Films that contain phosphorus: ionisation energy, electron affinity, band gap and surface energy

Here we have 9 films that contain phosphorus, and for each one the table lists the ionisation energy, electron affinity, band gap and surface energy, which we calculated with PBEsol in VASP.

| crystal | crystal structure | film | ionisation energy (eV) | electron affinity (eV) | band gap (eV) | surface energy (J/m²) |
|---|---|---|---|---|---|---|
| Al4AsP3(010) | Cm | 9.8 Å | 5.610 | 4.77 | 0.84 | 0.935 |
| Al2GaInP4(11-20) | R3m | 9.8 Å | 5.489 | 4.54 | 0.95 | 0.835 |
| Al2InAs2P(010) | Cm | 6.1 Å | 5.323 | 4.94 | 0.39 | 0.805 |
| Al2BAsP2(100) | Imm2 | 3.7 Å | 5.781 | 3.95 | 1.83 | 0.782 |
| AlIn4Sb2P3(010) | R3m | 6.4 Å | 5.040 | 4.67 | 0.37 | 0.592 |
| In6SbAs2P3(10-10) | P31m | 19.2 Å | 4.793 | 4.28 | 0.51 | 0.498 |
| BiPO4(001) | Cmcm | 10.8 Å | 7.292 | 3.42 | 3.87 | 0.377 |
| Zn2PI(11-20) | R3m | 6.0 Å | 5.631 | 3.63 | 2.00 | 0.362 |
| CsTlP2S6(100) | Imm2 | 7.1 Å | 5.658 | 3.89 | 1.77 | 0.087 |

A crystal with a larger electron affinity here usually also has a higher surface energy, though it isn't a strict rule. If you compare CsTlP2S6(100) with BiPO4(001), it goes against the trend. CsTlP2S6(100) has the larger electron affinity (3.89 eV against 3.42 eV), and still its surface energy (0.087 J/m²) is lower than that of BiPO4(001) (0.377 J/m²). Averaged over the 5 crystals that contain aluminium, the surface energy is 0.790 J/m², while the others come to 0.331 J/m². For surface energy, the two ends are Al4AsP3(010) at 0.935 J/m² and CsTlP2S6(100) at 0.087 J/m². Compare Al2BAsP2(100) and CsTlP2S6(100). Their electron affinity is nearly the same, 3.95 eV and 3.89 eV, but their surface energy differs clearly, 0.782 J/m² against 0.087 J/m².